The table below lists the lattice parameter a and maximum atomic spin moment of 10 crystals with the cubic perovskite structure, all calculated with PBEsol in VASP 6.6.1.

| crystal | a (Å) | max. spin moment of an atom (μB) |
|---|---|---|
| KCrF3 | 4.1232 | 3.7 |
| KCrBr3 | 5.1702 | 3.6 |
| KCrCl3 | 4.8724 | 3.6 |
| NdCoO3 | 3.7302 | 2.9 |
| KVF3 | 4.1087 | 2.7 |
| MgMnO3 | 3.6679 | 2.5 |
| YFeO3 | 3.7233 | 2.2 |
| CdCoO3 | 3.7046 | 1.7 |
| CsTiCl3 | 5.0039 | 1.6 |
| CsTiI3 | 5.6957 | 1.5 |

Knowing the lattice parameter a of a crystal here tells us little about its maximum atomic spin moment. The 3 crystals that contain chromium have a mean maximum atomic spin moment of 3.6 μB, while the rest average 2.2 μB.